Calculated distance to the site's neighbours, change in volume per atom and substitution energy of antimony-doped crystals that contain selenium

The table collects the calculated distance to the site's neighbours, change in volume per atom and substitution energy of 9 antimony-doped crystals that contain selenium, obtained with PBEsol as implemented in VASP.

```
crystal     crystal structure                                                               defect  mean distance to neighbours (Å)  change in volume (%)  substitution energy (eV)
CdPbTeSe                  R3m   Sb-doped, +3% biaxial strain in the (0001) plane, cell of 28 atoms                           3.0628                  -0.7                       1.1
Te5Se4                     P1                                           Sb-doped, cell of 36 atoms                           2.9126                   0.3                       0.2
Pb3SeS2                 P-3m1                                           Sb-doped, cell of 24 atoms                           2.8264                  -0.7                       1.2
Cd4Te3Se                 Pmm2                                           Sb-doped, cell of 32 atoms                           2.7399                   0.9                       1.8
Mg2Hg2SeS3               Fmm2                                           Sb-doped, cell of 32 atoms                           2.7367                   2.2                       2.5
Mg6SeS5                  P3m1                                           Sb-doped, cell of 48 atoms                           2.7258                   1.0                       3.4
Se                         C2  Sb-doped, +2% biaxial strain in the (11-20) plane, cell of 24 atoms                           2.6897                   1.3                      -0.1
CdCu2SnSe4              I-42m                                           Sb-doped, cell of 32 atoms                           2.6748                   0.6                       1.1
ZnCu2SiSe4                I-4                                           Sb-doped, cell of 32 atoms                           2.6493                   2.9                       1.5
```

When the table is divided into the 3 crystals that contain tellurium and the others, mean changes in volume per atom of 0.2 % and 1.2 % are found, respectively. Across the table, a larger change in volume per atom mostly coincides with a smaller distance to the site's neighbours. An exception to this tendency is provided by Sb-doped Mg2Hg2SeS3 and Sb-doped CdCu2SnSe4: Sb-doped Mg2Hg2SeS3 has the larger change in volume per atom of the two (2.2 % against 0.6 %), yet its distance to the site's neighbours (2.7367 Å) is larger than that of Sb-doped CdCu2SnSe4 (2.6748 Å).

Neutral defects are assumed throughout, and atoms added or removed are taken from or given to the pure elements.